**Crystals of space group Amm2: calculated transverse speed of sound, Young's modulus and longitudinal speed of sound**

This table gathers calculated values of transverse speed of sound, Young's modulus and longitudinal speed of sound for 15 crystals of space group Amm2. The calculations used SevenNet-l3i5 and were run in SevenNet.

```
crystal      transverse speed of sound (km/s)  Young's modulus (GPa)  longitudinal speed of sound (km/s)
TaSbO5                                  3.183                  173.9                                6.42
Co2NiPt                                 2.152                  161.9                                4.85
K2TaBiO6                                3.200                  159.7                                5.22
Ba2TiPbO6                               2.907                  142.3                                4.95
AlFe3Ni3Sb                              2.387                  126.7                                5.21
V3Rh5                                   1.985                  111.5                                5.26
Ni4Pt2Si3                               1.944                  107.0                                4.68
NiPd3Pt2Si3                             1.833                  105.5                                4.65
Sr2ZrTiO6                               2.745                  101.3                                5.95
Pd4Pt2Si2Ge                             1.646                   88.7                                4.27
Al4SbP3                                 3.390                   86.4                                6.16
Ga4SbP3                                 2.730                   85.0                                4.85
In4SbP3                                 2.281                   63.7                                4.04
Cu4AgAu3Sn4                             1.274                   47.9                                3.23
Mg5ZnAl2                                1.860                   24.5                                4.74
```

Crystals with a higher longitudinal speed of sound tend to have a higher transverse speed of sound as well. For V3Rh5 and Ga4SbP3 the pattern is reversed: V3Rh5 leads in longitudinal speed of sound (5.26 km/s against 4.85 km/s), yet its transverse speed of sound is lower (1.985 km/s against 2.730 km/s).

A similar longitudinal speed of sound does not mean a similar transverse speed of sound: K2TaBiO6 and V3Rh5 have 5.22 km/s and 5.26 km/s, but 3.200 km/s and 1.985 km/s. The mean transverse speed of sound comes to 3.009 km/s across the 4 crystals that contain oxygen, and to 2.135 km/s across the others. Down a single group of the periodic table, the transverse speed of sound declines step by step: Al4SbP3 3.390 km/s, Ga4SbP3 2.730 km/s, In4SbP3 2.281 km/s.